Crystals that contain selenium and their calculated minimum optical phonon frequency, elastic constant C11 and elastic constant C44

Below, minimum optical phonon frequency, elastic constant C11 and elastic constant C44 for 13 crystals that contain selenium. All of it was calculated in UPET at the PET-OMat-S level.

```
crystal      structure  min. optical phonon at Γ (cm⁻¹)  C11 (GPa)  C44 (GPa)
Ti4AlCuSe8       F-43m                               81        106         35
ZnBeTeSe          P3m1                               58        100         26
Mg4As2Se        P4/mmm                               46         97         29
Mg2Be2TeSe3        R3m                               37         76         18
GeBi2Te2Se2       R-3m                               33         73         24
ZnCd5Se4S2        P3m1                               24         71         15
CdPb4Se5        I4/mmm                              −52         70         12
Zn3HgTe3Se         R3m                               23         68         17
Zn4Cd4Te7Se       P3m1                               28         61         15
Mg2HgTe2Se       I-4m2                               31         60         20
MgCd2Te2Se        P3m1                               27         59         12
MgHg3Te2Se2       P3m1                               13         56         11
LiCdAgSiSe4        I-4                               40         56         18
```

Looking at minimum optical phonon frequency, the range runs from −52 cm⁻¹ for CdPb4Se5 up to 81 cm⁻¹ for Ti4AlCuSe8. On the whole, the crystals with a higher minimum optical phonon frequency are also the ones with a higher elastic constant C44. The trend fails for MgCd2Te2Se and Zn3HgTe3Se. MgCd2Te2Se leads in minimum optical phonon frequency, 27 cm⁻¹ to 23 cm⁻¹, and yet its elastic constant C44 of 12 GPa is lower than the 17 GPa of Zn3HgTe3Se. The 5 crystals that contain cadmium have a mean minimum optical phonon frequency of 13 cm⁻¹. For the others it is 40 cm⁻¹. A minus sign on a phonon frequency here marks an imaginary frequency. If one shows up, this form of the structure is not stable.